The table below lists the minimum direct gaps of 10 crystals that contain oxygen, as calculated with PBE in GPAW. The structures used here had previously been relaxed with r2SCAN. The mean atomic mass did not come from the calculations. It was obtained directly from the formula of each crystal.

```json
[
  {"crystal": "TiO2 (Pbcn)", "minimum direct gap (eV)": 2.6, "mean atomic mass (u)": 27},
  {"crystal": "TiO2 (P6_222)", "minimum direct gap (eV)": 3.4, "mean atomic mass (u)": 27},
  {"crystal": "TiGe3O8 (C2/m)", "minimum direct gap (eV)": 2.0, "mean atomic mass (u)": 33},
  {"crystal": "GeO2 (Cc)", "minimum direct gap (eV)": 3.6, "mean atomic mass (u)": 35},
  {"crystal": "CaZrO3 (cubic perovskite)", "minimum direct gap (eV)": 3.5, "mean atomic mass (u)": 36},
  {"crystal": "SnO2 (Pbcn)", "minimum direct gap (eV)": 1.2, "mean atomic mass (u)": 50},
  {"crystal": "SrSnO3 (cubic perovskite)", "minimum direct gap (eV)": 2.3, "mean atomic mass (u)": 51},
  {"crystal": "WSnO5 (I4mm)", "minimum direct gap (eV)": 2.4, "mean atomic mass (u)": 55},
  {"crystal": "Sr3HfSn2O9 (P4/mmm)", "minimum direct gap (eV)": 2.4, "mean atomic mass (u)": 55},
  {"crystal": "LaLuMgO4 (I4mm)", "minimum direct gap (eV)": 3.0, "mean atomic mass (u)": 57}
]
```

The minimum direct gap ranged from 1.2 eV for SnO2 to 3.6 eV for GeO2. The minimum direct gap and the mean atomic mass did not appear to be related in any clear way for these crystals.